Density of states near the Fermi level and volume per atom across crystals that contain antimony

The table below lists the density of states near the Fermi level and volume per atom of 18 crystals that contain antimony, calculated with PBE in SIESTA.

| crystal | structure | DOS within 0.2 eV of the Fermi level (states/eV per atom) | volume per atom (Å³) |
|---|---|---|---|
| NiSb2 | Pnnm | 0.45 | 21.9 |
| Y2SbTe2S | P-3m1 | 0.54 | 28.4 |
| InCuAu2Sb | P3m1 | 0.38 | 21.1 |
| Ag2AuSb3 | Fmm2 | 0.46 | 23.1 |
| GaIn2Sb3 | P3m1 | 0.03 | 34.7 |
| GaSbN2 | P-4m2 | 0.38 | 15.6 |
| BaPtSb | P-6m2 | 0.70 | 30.4 |
| AuSbS2 | R-3m | 0.26 | 21.3 |
| Ca2TaSbO6 | P4/mmm | 0.11 | 14.5 |
| GaInSbP | P3m1 | 0.16 | 28.5 |
| B2SbN | R3m | 0.19 | 12.4 |
| Si2Sb2O | I4/mmm | 0.35 | 27.7 |
| Zn6AlSb | R-3m | 0.32 | 17.2 |
| TaPb2SbO6 | P4/mmm | 0.16 | 15.0 |
| YPd2Sb2 | P4/nmm | 0.50 | 22.9 |
| GaIn2BSb4 | R3m | 0.10 | 30.7 |
| SrMgCuSb2 | P3m1 | 0.47 | 28.1 |
| Ga2SbP | P3m1 | 0.05 | 25.8 |

Of all the crystals in the table, BaPtSb has the highest density of states near the Fermi level (0.70 states/eV per atom) and GaIn2Sb3 has the lowest density of states near the Fermi level (0.03 states/eV per atom). Knowing the volume per atom of a crystal in this set tells us little about its density of states near the Fermi level. Compare BaPtSb (volume per atom 30.4 Å³, density of states near the Fermi level 0.70 states/eV per atom) with GaIn2BSb4 (volume per atom 30.7 Å³, density of states near the Fermi level 0.10 states/eV per atom). The volume per atom nearly agrees, while the density of states near the Fermi level does not.